This entry covers 8 crystals that contain vanadium. Their mean nearest-neighbour distance and formation energy come from r2SCAN calculations run in the unnamed code. Keep in mind that the mean atomic mass comes straight from the formula, not from the calculations.

| crystal | structure | mean nearest-neighbour distance (Å) | formation energy (eV/atom) | mean atomic mass (u) |
|---|---|---|---|---|
| VRu3 | Cu3Au type | 2.669 | -0.091 | 89 |
| VMo | CsCl type | 2.647 | -0.133 | 73 |
| NbVC | I-4m2 | 2.027 | -0.402 | 52 |
| Sc2V2SiGe | P4mm | 2.620 | -0.703 | 49 |
| Ti2VC3 | I4/mmm | 2.099 | -0.885 | 30 |
| TaV5CN5 | P3m1 | 2.060 | -1.022 | 43 |
| Ta3Nb4VC2N6 | Cm | 2.183 | -1.073 | 67 |
| V3MoO8 | Cm | 1.829 | -2.419 | 31 |

The mean nearest-neighbour distance ranges from 1.829 Å for V3MoO8 up to 2.669 Å for VRu3. A higher mean atomic mass tends to come with a larger mean nearest-neighbour distance in this table. NbVC and Ti2VC3 go against this: NbVC has a mean atomic mass of 52 u and Ti2VC3 one of 30 u, but the mean nearest-neighbour distance is 2.027 Å for NbVC and 2.099 Å for Ti2VC3, so that of NbVC is smaller.